## The distance to the site's neighbours and change in volume per atom of point defects in crystals that contain caesium

For 15 point defects in crystals that contain caesium we list here the distance to the site's neighbours and change in volume per atom, which were obtained from calculations with PBE, carried out in VASP.

| crystal | crystal structure | defect | mean distance to neighbours (Å) | change in volume (%) |
|---|---|---|---|---|
| Cs3Sb2Br9 | P-3m1 | 25% Mg | 2.8291 | -2.87 |
| Cs2CdPbCl6 | P4/mmm | S-doped, cell of 40 atoms | 2.6500 | -0.18 |
| CsCaCl3 | Cmmm | 25% Y, −1.5% biaxial strain in the (110) plane | 2.7060 | 0.16 |
| Cs2SnI3Br3 | Fmm2 | 8.33% S | 2.4562 | 0.17 |
| CsMnI3 | P6_3/mmc | Sr-doped, cell of 30 atoms | 4.0832 | 0.21 |
| CsAgF3 | I4/mcm | 8.33% O | 2.0352 | 0.63 |
| CsCdF3 | R-3m | 14.3% Au, +3% biaxial strain in the (111) plane | 2.3463 | 0.64 |
| Cs2PtCl6 | Fm-3m | Te-doped, cell of 36 atoms | 2.6332 | 0.84 |
| CsCoCl3 | P6_3/mmc | Ga-doped, cell of 30 atoms | 2.3942 | 1.04 |
| CsLaZnTe3 | Cmcm | 25% Al | 2.7031 | 1.15 |
| CsK3Hg4Sb4 | P2/m | 25% In | 2.8775 | 1.98 |
| CsHF2 | I4/mcm | Ba-doped, cell of 32 atoms | 2.7507 | 2.16 |
| Cs4SnS4 | P-43m | N-doped, cell of 36 atoms | 2.0693 | 2.33 |
| CsKScAgCl6 | F-43m | Hg-doped, cell of 40 atoms | 2.8395 | 2.56 |
| CsSbS2 | P2_1/c | 12.5% Cl | 3.1948 | 3.32 |

Among these crystals the distance to the site's neighbours is largest for Sr-doped CsMnI3, at 4.0832 Å, and smallest for CsAgF3 with 8.33% O, at 2.0352 Å. No clear connection between the change in volume per atom and the distance to the site's neighbours can be made out in this table.